## A table of surface energy and mean nearest-neighbour distance for films that contain sulfur

For 8 films that contain sulfur, the surface energy and mean nearest-neighbour distance were computed with PBE. The program used was VASP. The table summarises the results.

| crystal | crystal structure | film | surface energy (J/m²) | mean nearest-neighbour distance (Å) |
|---|---|---|---|---|
| Pb5Se2S3(100) | Imm2 | 4.3 Å | 0.174 | 2.755 |
| BiSb3Te4S2(010) | Cm | 4.2 Å | 0.117 | 2.655 |
| HfSnS4(110) | Imma | 10.4 Å | 0.321 | 2.466 |
| Mg5Se2S3(11-20) | R3m | 8.2 Å | 0.477 | 2.433 |
| KNiS2(001) | C2/c | 5.1 Å | 0.360 | 2.357 |
| AgGaS2(110) | I-42d | 8.2 Å | 0.332 | 2.318 |
| Nb2CS(010) | Imm2 | 4.8 Å | 2.269 | 2.244 |
| ZrCS(010) | C2/m | 7.2 Å | 1.220 | 1.929 |

There is a general tendency for the mean nearest-neighbour distance to be smaller where the surface energy is higher. The tendency does not hold for every pair. Compare Mg5Se2S3(11-20) and AgGaS2(110): Mg5Se2S3(11-20) has the higher surface energy (0.477 J/m² against 0.332 J/m²), while its mean nearest-neighbour distance is larger (2.433 Å against 2.318 Å). The surface energy ranges from 0.117 J/m² for BiSb3Te4S2(010) to 2.269 J/m² for Nb2CS(010).